Distance to the site's neighbours and change in volume per atom across point defects in crystals that contain titanium

This brief covers 10 point defects in crystals that contain titanium. The distance to the site's neighbours and change in volume per atom in the table come from my SevenNet-0 calculations in SevenNet 0.13.0.

| crystal | crystal structure | defect | mean distance to neighbours (Å) | change in volume (%) |
|---|---|---|---|---|
| Ti | P6/mmm | 11.1% Hf | 2.992 | 4.0 |
| TiCu | Amm2 | 16.7% Zr | 2.824 | 3.7 |
| TiB2 | P6/mmm | 12.5% Nb | 2.413 | 1.2 |
| Ti3GeC2 | P6_3/mmc | Sb-doped, cell of 48 atoms | 2.981 | 1.1 |
| TiAg3 | Cu3Au type | 12.5% Hf | 2.973 | 0.9 |
| TiFe2Sn | Heusler | 25% Co | 2.621 | 0.4 |
| TiNb3N4 | P-6m2 | 6.25% C | 2.245 | 0.3 |
| Ti4NbN5 | R-3m | 6.67% O | 2.129 | 0.0 |
| Hf4Ti3N7 | R-3m | 3.57% O | 2.237 | -0.1 |
| SrTiO3 | R3m | 14.3% V | 1.961 | -0.8 |

I see a tendency for a larger distance to the site's neighbours to go with a larger change in volume per atom. It is not without exceptions. Compare Sb-doped Ti3GeC2 with TiCu with 16.7% Zr: Sb-doped Ti3GeC2 has the larger distance to the site's neighbours (2.981 Å versus 2.824 Å), but a change in volume per atom (1.1 %) that is smaller than that of TiCu with 16.7% Zr (3.7 %). TiAg3 with 12.5% Hf compared with TiB2 with 12.5% Nb is a further case. Its distance to the site's neighbours is larger (2.973 Å vs. 2.413 Å), and its change in volume per atom is nevertheless smaller (0.9 % vs. 1.2 %). I note that Ti with 11.1% Hf and Sb-doped Ti3GeC2 are close in distance to the site's neighbours, 2.992 Å versus 2.981 Å, yet far apart in change in volume per atom, 4.0 % versus 1.1 %. Ti with 11.1% Hf has the largest distance to the site's neighbours here (2.992 Å), while SrTiO3 with 14.3% V has the smallest (1.961 Å).